In the table, 8 films with (11-20) faces are listed together with their minimum direct gap and electron affinity, obtained from revPBE calculations performed in GPAW 26.7.0. All structures were relaxed beforehand with PBE, and these geometries were kept for the present calculations.

| crystal | crystal structure | film | minimum direct gap (eV) | electron affinity (eV) |
|---|---|---|---|---|
| CaClF(11-20) | P6_3/mmc | 5.9 Å | 4.93 | 1.659 |
| KNaCl2(11-20) | R-3m | 4.3 Å | 4.51 | 1.529 |
| MgZnO2(11-20) | P3m1 | 4.9 Å | 2.28 | 3.250 |
| CdS(11-20) | wurtzite | 6.3 Å | 2.11 | 3.937 |
| TiSiC2(11-20) | P3m1 | 8.0 Å | 0.88 | 3.468 |
| In2SbAs(11-20) | R3m | 9.1 Å | 0.72 | 3.932 |
| AlInAsP(11-20) | R3m | 6.2 Å | 0.56 | 4.632 |
| AlInSbP(11-20) | R3m | 6.4 Å | 0.23 | 4.658 |

The smallest minimum direct gap was calculated for AlInSbP(11-20), 0.23 eV, whereas CaClF(11-20) reaches the largest minimum direct gap in the set, 4.93 eV. When the crystals are compared in pairs, the one with the larger electron affinity usually has the smaller minimum direct gap. This does not hold for CaClF(11-20) compared with KNaCl2(11-20). With a larger electron affinity, 1.659 eV versus 1.529 eV, CaClF(11-20) nonetheless has a larger minimum direct gap, 4.93 eV versus 4.51 eV. For the subset of 3 crystals that contain indium, the average minimum direct gap amounts to 0.50 eV, whereas the other crystals average 2.94 eV.